# Calculated density and effective hole mass of crystals that contain germanium

For 11 crystals that contain germanium, this entry gives density and effective hole mass as obtained from PBE calculations in GPAW.

| crystal | density (g/cm³) | hole mass (mₑ) |
|---|---|---|
| SiGeO4 (P6_3) | 2.66 | 2.15 |
| Si4GeC5 (Cm) | 3.74 | 0.47 |
| SiGe (R-3m) | 3.79 | 0.09 |
| HfSi2Ge2Sn3O16 (Pmm2) | 6.40 | 1.50 |
| HfAl2GeO6 (P4/mmm) | 6.65 | 2.23 |
| Hf3Ge3N8 (P-6) | 6.80 | 1.34 |
| HfGe2N4 (spinel) | 7.89 | 0.88 |
| Ti2PdPtSiGe (Pmm2) | 7.93 | 0.79 |
| Ti2PdPtSiGe (P-4m2) | 7.93 | 0.80 |
| Hf2GeN4 (Imma) | 9.17 | 0.58 |
| Ti2Pt2SiGe (R3m) | 9.28 | 0.70 |

Between SiGe, at 0.09 mₑ, and HfAl2GeO6, at 2.23 mₑ, lie all other effective hole masses of the table. In this set, the effective hole mass does not follow the density in any recognizable way. Averaged over the 3 crystals that contain oxygen, the effective hole mass is 1.96 mₑ, against 0.71 mₑ for the rest.